The following table gives the band gaps of 8 crystals of space group R3c, as calculated in GPAW 26.7.0 with PBE0@PBE. All calculations used structures that had been relaxed beforehand with PBEsol. The mean atomic mass column follows from the chemical formula and does not depend on the calculations.

| crystal | band gap (eV) | mean atomic mass (u) |
|---|---|---|
| LiSbS3 | 1.8 | 45.0 |
| GaBiS3 | 1.9 | 75.0 |
| GaInS3 | 1.9 | 56.1 |
| InBiS3 | 2.4 | 84.0 |
| AlBiS3 | 2.7 | 66.4 |
| MgSnO3 | 4.7 | 38.2 |
| NaTaO3 | 5.3 | 50.4 |
| HfZnO3 | 6.2 | 58.4 |

The largest band gap in the table belongs to HfZnO3 (6.2 eV), and the smallest belongs to LiSbS3 (1.8 eV). No consistent pattern links the band gap to the mean atomic mass here. The 5 crystals that contain sulfur have a mean band gap of 2.1 eV. For the others, the mean is 5.4 eV.